# Calculated maximum gap near the Fermi level and maximum atomic spin moment for point defects in crystals that contain nitrogen

The table below lists the maximum gap near the Fermi level and maximum atomic spin moment of 6 point defects in crystals that contain nitrogen, which I calculated with MS2 in GPAW 26.7.0. Before these calculations I had relaxed all crystal structures with PBEsol.

| crystal | crystal structure | defect | max. gap near the Fermi level (eV) | max. spin moment of an atom (μB) |
|---|---|---|---|---|
| Ge3N4 | Fd-3m | 16.7% In | 1.418 | 0.08 |
| Si3Ge3N8 | R3 | N vacancy (next to 2 Ge and 1 Si), cell of 27 atoms | 0.992 | 0.12 |
| Al2GaInN4 | Pm | N vacancy (site 3 of 4), cell of 31 atoms | 2.272 | 0.14 |
| GaAlN2 | C222 | N interstitial, −1.5% biaxial strain in the (110) plane, cell of 33 atoms | 1.136 | 0.17 |
| AlGa2N3 | Cm | Ga vacancy (site 4 of 4), cell of 23 atoms | 0.899 | 0.26 |
| Ga5InN6 | R3 | Ni-doped, cell of 24 atoms | 0.662 | 1.81 |

The N vacancy in Al2GaInN4 has the largest maximum gap near the Fermi level in the table, 2.272 eV, and Ni-doped Ga5InN6 has the smallest maximum gap near the Fermi level, 0.662 eV. Sorting by maximum atomic spin moment roughly reverses the order by maximum gap near the Fermi level, since larger maximum atomic spin moments tend to come with smaller maximum gaps near the Fermi level. One pair that does not fit is the N vacancy in Al2GaInN4 (maximum atomic spin moment 0.14 μB, maximum gap near the Fermi level 2.272 eV) and Ge3N4 with 16.7% In (maximum atomic spin moment 0.08 μB, maximum gap near the Fermi level 1.418 eV). The maximum atomic spin moment of the N vacancy in Al2GaInN4 is larger, and still its maximum gap near the Fermi level is larger.